## Computed ionisation energy, minimum direct gap and surface energy for a set of films that contain germanium

This table gives calculated ionisation energy, minimum direct gap and surface energy for 17 films that contain germanium. The method is r2SCAN, and the program is GPAW.

\begin{tabular}{lrrrrr}
\hline
crystal & crystal structure & film & ionisation energy (eV) & minimum direct gap (eV) & surface energy (J/m²) \\
\hline
Al4GeO8(001) & C2/m & 22.7 Å & 6.87 & 2.8 & 1.700 \\
CdCu2GeSe4(100) & I-42m & 14.3 Å & 5.76 & 0.8 & 0.701 \\
CdGeP2(110) & I-42d & 4.0 Å & 5.82 & 1.4 & 0.606 \\
TiGeO4(001) & P2\_1/c & 4.9 Å & 7.36 & 2.9 & 1.177 \\
Ge2Sb2Te5(010) & Cm & 6.0 Å & 4.63 & 0.9 & 0.104 \\
Cu2GeS3(010) & Cc & 16.7 Å & 5.17 & 0.7 & 0.487 \\
GeO2(110) & I-42d & 9.0 Å & 8.48 & 2.9 & 1.637 \\
ZrGeO4(100) & Cmmm & 13.1 Å & 8.09 & 1.6 & 1.014 \\
Si3Ge4C(11-20) & P3m1 & 3.7 Å & 5.03 & 1.0 & 0.620 \\
Ge2TeSe(010) & Cm & 10.1 Å & 5.06 & 1.2 & 0.330 \\
HfGeO4(100) & Cmmm & 12.9 Å & 8.23 & 1.7 & 1.111 \\
CdGeAs2(110) & I-42d & 4.3 Å & 5.54 & 1.2 & 0.491 \\
CsGeBr2Cl(010) & Cm & 8.0 Å & 6.15 & 3.5 & 0.089 \\
CaGaGeH(11-20) & P3m1 & 6.2 Å & 4.21 & 0.7 & 0.885 \\
Ge2BiSbTe5(010) & Cm & 12.1 Å & 4.73 & 0.8 & 0.129 \\
GeSnO4(100) & I-4m2 & 5.9 Å & 6.60 & 2.1 & 0.993 \\
SiGeO4(001) & P2/c & 9.3 Å & 7.72 & 4.1 & 1.643 \\
\hline
\end{tabular}

In general, the minimum direct gap is larger where the ionisation energy is higher, though not in every case. ZrGeO4(100) and CsGeBr2Cl(010) go against the tendency. With 8.09 eV against 6.15 eV, the ionisation energy of ZrGeO4(100) is higher, while its minimum direct gap, 1.6 eV, is smaller than that of CsGeBr2Cl(010), 3.5 eV. For the minimum direct gap, the mean is 2.6 eV over the 7 crystals that contain oxygen and 1.2 eV over all others.